### Sheets that contain lead: calculated ionisation energy and electron affinity

The ionisation energy and electron affinity given here for 6 sheets that contain lead are results of HSE06 calculations run in VASP. Before these calculations, the structures were relaxed with r2SCAN.

| crystal | ionisation energy (eV) | electron affinity (eV) |
|---|---|---|
| PbSb2Te4 | 5.4 | 4.3 |
| PbO | 5.3 | 1.7 |
| Pb3Bi2Sb4Te12 | 5.5 | 4.3 |
| Sc2Pb2S5 | 6.6 | 5.4 |
| PbBi2Te4 | 5.8 | 4.4 |
| In2PbTe4 | 5.5 | 5.2 |

In general, the electron affinity is larger where the ionisation energy is higher. Compared with In2PbTe4, PbBi2Te4 goes against the tendency. Its ionisation energy is higher (5.8 eV against 5.5 eV), but its electron affinity is smaller (4.4 eV against 5.2 eV).